# Worked example: electron affinity, ionisation energy and band gap of films with (11-20) faces

The table below lists the electron affinity, ionisation energy and band gap of 8 films with (11-20) faces, all calculated with revPBE+D3(BJ) in VASP. These calculations start from structures that had already been relaxed with PBEsol.

| crystal | crystal structure | film | electron affinity (eV) | ionisation energy (eV) | band gap (eV) |
|---|---|---|---|---|---|
| Ca2BrCl3(11-20) | P-6m2 | 4.7 Å | 1.866 | 6.66 | 4.791 |
| GaInP2(11-20) | P3m1 | 8.0 Å | 3.599 | 5.34 | 1.739 |
| GaInN2(11-20) | P3m1 | 8.4 Å | 4.407 | 5.23 | 0.825 |
| AlAuTe2(11-20) | R3m | 8.9 Å | 3.799 | 5.19 | 1.390 |
| Al4SbAsP2(11-20) | R3m | 8.0 Å | 4.189 | 5.09 | 0.905 |
| CaLiGaAs2(11-20) | P3m1 | 8.3 Å | 3.302 | 4.02 | 0.719 |
| Li2AlAuAs2(11-20) | R3m | 8.5 Å | 3.344 | 3.95 | 0.602 |
| KHgSb(11-20) | P6_3/mmc | 9.6 Å | 2.965 | 3.80 | 0.831 |

The largest band gap in the table is that of Ca2BrCl3(11-20), at 4.791 eV. At the other end stands Li2AlAuAs2(11-20), with 0.602 eV. As a rule, the ionisation energy and the band gap rise together here, although the rule need not hold for every pair. Not every pair follows this. Although GaInN2(11-20) has a higher ionisation energy than Al4SbAsP2(11-20) (5.23 eV against 5.09 eV), its band gap is smaller (0.825 eV against 0.905 eV). The 3 crystals that contain arsenic have a mean band gap of 0.742 eV. The others have a mean of 1.915 eV.